Calculations with PBE in Quantum ESPRESSO supply the surface energy and work function of the 11 films with (100) faces that contain arsenic gathered in the following table.

```
crystal,crystal structure,film,surface energy (J/m²),work function (eV)
Na2PdAs2(100),Cmcm,9.0 Å,0.38,3.520
BaPd2As2(100),I4/mmm,9.0 Å,0.62,3.717
YMnAs2(100),P4/nmm,7.7 Å,1.15,3.858
CaNi2As2(100),I4/mmm,6.2 Å,0.95,4.018
Ga3AsN2(100),I-4m2,7.0 Å,0.68,4.028
Al5As2N3(100),I-4m2,5.3 Å,1.03,4.121
NbSiAs(100),P4/nmm,7.0 Å,1.85,4.444
NbAsP(100),C2/m,12.1 Å,1.45,4.584
NbAs2(100),C2/m,12.3 Å,1.41,4.636
TaAs2(100),C2/m,12.3 Å,1.49,4.756
CoAsP(100),P2_1,10.4 Å,0.99,4.943
```

Where the work function is larger, the surface energy is usually higher too. For CoAsP(100), the work function of 4.943 eV exceeds the 4.444 eV of NbSiAs(100), yet its surface energy is lower, 0.99 J/m² against 1.85 J/m², contrary to the trend.

Ga3AsN2(100) and YMnAs2(100) likewise run against the tendency, since Ga3AsN2(100) combines a larger work function (4.028 eV versus 3.858 eV for YMnAs2(100)) with a surface energy of 0.68 J/m², which is lower than the 1.15 J/m² found for YMnAs2(100). Among the 3 crystals that contain niobium, the mean work function is 4.555 eV, compared with 4.120 eV for the remaining ones. Between Na2PdAs2(100) and CoAsP(100) lies the full spread in work function, from 3.520 eV to 4.943 eV.